# Data for sheets that contain selenium: calculated minimum direct gap and electron affinity

The table below lists the minimum direct gap and electron affinity of 9 sheets that contain selenium. All values were calculated with PBE in CP2K. Before these calculations, the structures had been relaxed with another method, PBE+D3(BJ).

| crystal | form | minimum direct gap (eV) | electron affinity (eV) |
|---|---|---|---|
| Ta2GaBiSe8 | single layer | 0.513 | 5.2 |
| HfSe2 | 4 layers | 1.468 | 5.0 |
| Re3Te2Se2Br | single layer | 0.998 | 5.0 |
| PtSnSe4 | 2 layers | 0.763 | 4.8 |
| Pt2SnSe6 | 2 layers | 0.815 | 4.6 |
| PtSe2 | parallel, Se over Pt | 1.136 | 4.4 |
| WMoSe4 | 2 layers | 1.333 | 3.8 |
| MoSe2 | single layer | 1.570 | 3.7 |
| WSe2 | 2 layers | 1.630 | 3.6 |

- The minimum direct gap ranges from 0.513 eV for Ta2GaBiSe8 to 1.630 eV for WSe2.
- The minimum direct gap and the electron affinity tend to run in opposite directions here. Where the minimum direct gap is larger, the electron affinity is mostly smaller.
- HfSe2 and Pt2SnSe6 show an exception. The minimum direct gap is larger for HfSe2 (1.468 eV, against 0.815 eV for Pt2SnSe6), yet the electron affinity of HfSe2 is larger: 5.0 eV against 4.6 eV.